Using VASP at the PBEsol level, we calculated the maximum gap near the Fermi level and defect formation energy of 15 point defects in crystals that contain antimony. The values are listed below.

```json
[
  {"crystal": "Na2LiSbO4", "crystal structure": "P-6m2", "defect": "Li-on-Na antisite, −1% biaxial strain in the (0001) plane, cell of 32 atoms", "max. gap near the Fermi level (eV)": 0.27, "defect formation energy (eV)": -0.336},
  {"crystal": "AlGa2Sb3", "crystal structure": "Imm2", "defect": "Ga-on-Al antisite, cell of 30 atoms", "max. gap near the Fermi level (eV)": 0.34, "defect formation energy (eV)": -0.025},
  {"crystal": "Al4GaSbAs4", "crystal structure": "R3m", "defect": "Ga-on-Al antisite (site 3 of 4), cell of 40 atoms", "max. gap near the Fermi level (eV)": 0.41, "defect formation energy (eV)": 0.262},
  {"crystal": "Sb2TeSe2", "crystal structure": "–", "defect": "Sb-on-Se antisite, sheet, cell of 35 atoms", "max. gap near the Fermi level (eV)": 0.68, "defect formation energy (eV)": 1.068},
  {"crystal": "Mg3Sb2", "crystal structure": "C2/m", "defect": "Sb vacancy, −2% biaxial strain in the (10-10) plane, cell of 29 atoms", "max. gap near the Fermi level (eV)": 0.44, "defect formation energy (eV)": 1.271},
  {"crystal": "TaRuSb", "crystal structure": "half-Heusler", "defect": "Sb-on-Ta antisite, cell of 24 atoms", "max. gap near the Fermi level (eV)": 0.29, "defect formation energy (eV)": 1.281},
  {"crystal": "Al2GaInSb4", "crystal structure": "Pmm2", "defect": "H interstitial, cell of 33 atoms", "max. gap near the Fermi level (eV)": 0.32, "defect formation energy (eV)": 1.329},
  {"crystal": "CsMnSb", "crystal structure": "P4/nmm", "defect": "B interstitial, cell of 25 atoms", "max. gap near the Fermi level (eV)": 0.21, "defect formation energy (eV)": 1.365},
  {"crystal": "BiSbSe3", "crystal structure": "–", "defect": "Bi-on-Se antisite (next to 3 Bi), sheet, cell of 35 atoms", "max. gap near the Fermi level (eV)": 0.38, "defect formation energy (eV)": 1.480},
  {"crystal": "AlGaInSb3", "crystal structure": "Cm", "defect": "In vacancy (site 2 of 2), cell of 23 atoms", "max. gap near the Fermi level (eV)": 0.21, "defect formation energy (eV)": 1.936},
  {"crystal": "ScBiSb2Te6", "crystal structure": "–", "defect": "Te vacancy (site 3 of 6), sheet, cell of 19 atoms", "max. gap near the Fermi level (eV)": 0.30, "defect formation energy (eV)": 2.129},
  {"crystal": "Al5SbAs3P", "crystal structure": "R3m", "defect": "Sb-on-Al antisite (site 5 of 5), cell of 70 atoms", "max. gap near the Fermi level (eV)": 0.26, "defect formation energy (eV)": 2.374},
  {"crystal": "Sb2Se3", "crystal structure": "–", "defect": "Sb vacancy (6-fold site), sheet, cell of 29 atoms", "max. gap near the Fermi level (eV)": 0.89, "defect formation energy (eV)": 2.559},
  {"crystal": "Al2Ga2SbAs3", "crystal structure": "Amm2", "defect": "As vacancy (site 2 of 2), cell of 47 atoms", "max. gap near the Fermi level (eV)": 0.36, "defect formation energy (eV)": 3.441},
  {"crystal": "SrSb2O6", "crystal structure": "P-31m", "defect": "O vacancy, cell of 26 atoms", "max. gap near the Fermi level (eV)": 1.64, "defect formation energy (eV)": 3.769}
]
```

The O vacancy in SrSb2O6 has the highest defect formation energy in the table, at 3.769 eV, whereas the lowest defect formation energy belongs to the Li-on-Na antisite in Na2LiSbO4, at -0.336 eV. For this set of crystals, the defect formation energy neither rises nor falls consistently with the maximum gap near the Fermi level. Only neutral defects are included, and the energies assume that atoms are exchanged with the pure elements.